This table holds calculated values of the distance to the site's neighbours, change in volume per atom and density of states near the Fermi level for 12 point defects in crystals that contain tungsten. The calculations were done in VASP at the PBEsol level.

```
crystal	crystal structure	defect	mean distance to neighbours (Å)	change in volume (%)	DOS within 0.4 eV of the Fermi level (states/eV per atom)
AlWN2	P3m1	25% Co	1.847	-0.89	0.485
V3WC4	Pm-3m	25% B	2.107	1.66	0.523
VWN2	P-6m2	16.7% Co	2.156	0.15	0.433
WMo6C7	P-6m2	5.56% V	2.159	-0.51	0.244
Nb2WMoO8	Pmmm	4.17% As	2.369	3.36	0.463
WMoN2	P3m1	11.1% Sb	2.439	1.84	0.564
ZrWCS	P-6m2	O-doped, cell of 32 atoms	2.511	-2.18	0.393
TaW3Si8	P4/mmm	Nb-doped, cell of 24 atoms	2.659	0.98	0.228
WSiGe	P4/mmm	25% Zn	2.673	0.99	0.322
Ir3W	P6_3/mmc	25% Ta	2.742	0.54	0.509
WMo2	CdI2 type	16.7% Nb, +1.2% biaxial strain in the (0001) plane	2.747	0.27	0.549
Al10WMo	P312	In-doped, cell of 36 atoms	2.835	1.32	0.190
```

We find no clear connection between the density of states near the Fermi level and the distance to the site's neighbours in these crystals. The 3 crystals that contain nitrogen have a mean distance to the site's neighbours of 2.147 Å, while the others have a mean of 2.534 Å.